For 13 crystals of space group R3c, the band gaps were calculated with PBEsol using GPAW. The values are given below. The structures used were not relaxed with the present method but had been relaxed earlier with PBE. The mean atomic mass in the table is not a result of the calculations but follows directly from the formula.

| crystal | band gap (eV) | mean atomic mass (u) |
|---|---|---|
| LuAlO3 | 4.982 | 49.99 |
| ZnSnO3 | 0.999 | 46.42 |
| GaInO3 | 1.375 | 46.51 |
| LiSbS3 | 0.459 | 44.98 |
| RuBiO3 | 0.000 | 71.61 |
| MgHfO3 | 5.057 | 50.16 |
| AlBiO3 | 2.766 | 56.79 |
| MnRuO3 | 0.000 | 40.80 |
| ZnSiSe3 | 0.000 | 66.08 |
| ZnSiTe3 | 0.000 | 95.25 |
| LiNbO3 | 3.465 | 29.57 |
| ZnSiS3 | 0.330 | 37.93 |
| ScInO3 | 2.622 | 41.55 |

The band gap of MnRuO3 (0.000 eV) and that of ScInO3 (2.622 eV) differ clearly, even though their mean atomic mass is almost the same (40.80 u and 41.55 u). No clear relation between mean atomic mass and band gap is seen in this table. A mean band gap of 2.363 eV is obtained for the 9 crystals that contain oxygen, compared with 0.197 eV for the others.

It should be kept in mind that PBEsol usually underestimates band gaps compared with measurement.